# Computed maximum atomic spin moment and density for a set of crystals of space group R-3m

The following table contains calculated values of maximum atomic spin moment and density for 10 crystals of space group R-3m. The calculations were carried out in VASP with PBE.

| crystal | max. spin moment of an atom (μB) | density (g/cm³) |
|---|---|---|
| Mn2PF | 3.8 | 4.445 |
| Mn2Ni4HgGe | 3.5 | 9.769 |
| Fe4Pd3 | 2.8 | 9.360 |
| KNdO2 | 2.8 | 5.018 |
| AlInFe2Co4 | 2.8 | 8.149 |
| La2Al3Fe | 2.4 | 5.383 |
| Li3NbV3O8 | 1.9 | 4.322 |
| Cr3GeN | 1.2 | 7.085 |
| Al2Co2Cu | 1.1 | 6.121 |
| Ni3Ru | 0.5 | 9.756 |

The smallest maximum atomic spin moment in this set, 0.5 μB, belongs to Ni3Ru, and the largest maximum atomic spin moment, 3.8 μB, belongs to Mn2PF. No clear relation between maximum atomic spin moment and density can be seen in this table.

Calculations of this kind do not show whether all of these crystals can be made. Some of them exist only on paper.